# Calculated minimum direct gaps of crystals that contain bromine

This table gives calculated minimum direct gaps for 7 crystals that contain bromine. The calculations used G0W0@LDA and were run in ABINIT. The geometries used here had been relaxed with PBEsol first. Unlike the other columns, the mean atomic mass needs no calculation. The formula gives it.

```
crystal,mean atomic mass (u),minimum direct gap (eV)
H4BrN (P-43m),16,6.7
KSr2AsBr2 (P-6m2),75,1.0
Rb2IBr (P4/mmm),94,6.1
InBr (Cmcm),97,1.7
CsPbBrCl2 (P4/mmm),98,2.8
CsSnBr3 (cubic perovskite),98,1.1
Tl2BrCl (P4/mmm),131,2.8
```

The minimum direct gap and the mean atomic mass show no clear relation in this table.